### Calculated mean nearest-neighbour distance and surface energy of films with (001) faces

This exercise uses calculated data for 14 films with (001) faces. The table gives mean nearest-neighbour distance and surface energy, obtained with SevenNet-0 in SevenNet.

| crystal | crystal structure | film | mean nearest-neighbour distance (Å) | surface energy (J/m²) |
|---|---|---|---|---|
| TiO2(001) | C2/m | 6.3 Å | 1.869 | 0.341 |
| HfTiO4(001) | P2/c | 5.0 Å | 1.927 | 1.022 |
| ZrTiO4(001) | P2/c | 12.7 Å | 1.951 | 0.931 |
| RbReO4(001) | I4_1/a | 16.2 Å | 1.961 | 0.146 |
| TiN(001) | rock salt | 10.5 Å | 2.094 | 1.471 |
| ZrN(001) | rock salt | 11.5 Å | 2.223 | 1.150 |
| MnP(001) | Pnma | 11.7 Å | 2.275 | 1.601 |
| MnSi(001) | P2_13 | 6.7 Å | 2.333 | 1.844 |
| MnGaFeAs(001) | P2_1 | 14.1 Å | 2.396 | 0.886 |
| FeGe(001) | P2_13 | 11.5 Å | 2.398 | 1.171 |
| HfNi(001) | Cmcm | 10.2 Å | 2.570 | 1.803 |
| ScBi(001) | rock salt | 9.0 Å | 2.957 | 0.520 |
| LaBi(001) | rock salt | 13.3 Å | 3.276 | 0.410 |
| BaSe(001) | rock salt | 10.0 Å | 3.296 | 0.245 |

The surface energy ranges from 0.146 J/m² for RbReO4(001) to 1.844 J/m² for MnSi(001). So MnSi(001) has the highest value, and RbReO4(001) has the lowest. Sorting by the mean nearest-neighbour distance does not put the surface energy in any clear order. The two quantities appear unrelated here. The mean nearest-neighbour distance hardly separates HfTiO4(001) from RbReO4(001): 1.927 Å against 1.961 Å. The surface energy separates them clearly: 1.022 J/m² against 0.146 J/m².